Table of effective electron mass, effective hole mass and volume per atom for crystals of four elements

For 7 crystals of four elements, effective electron mass, effective hole mass and volume per atom were computed with PBE, using VASP 6.6.1, and are collected below.

```
crystal             electron mass (mₑ)  hole mass (mₑ)  volume per atom (Å³)
Al3InSb2As2 (Cmm2)                 0.1             0.1                  28.2
Mg3ZnTe3Se (R3m)                   0.1             0.3                  31.3
KNaTe2H2 (Pm)                      0.3             0.6                  29.0
ZrPt2SnS8 (C2/m)                   0.4             0.9                  22.4
ZrHgB2O6 (R-3)                     0.8             1.1                  11.7
Lu4AlGa3O12 (R3)                   0.3             1.9                  11.7
Hf2SiGeO8 (R3m)                    0.7             2.1                  24.5
```

Set side by side, volume per atom and effective electron mass mostly run against each other, a larger volume per atom going with a smaller effective electron mass. An exception is Hf2SiGeO8 against Lu4AlGa3O12. Its volume per atom is larger (24.5 Å³ against 11.7 Å³), yet its effective electron mass is larger (0.7 mₑ against 0.3 mₑ). Averaged over the 3 crystals that contain oxygen, the volume per atom is 16.0 Å³. The remaining crystals average 27.7 Å³.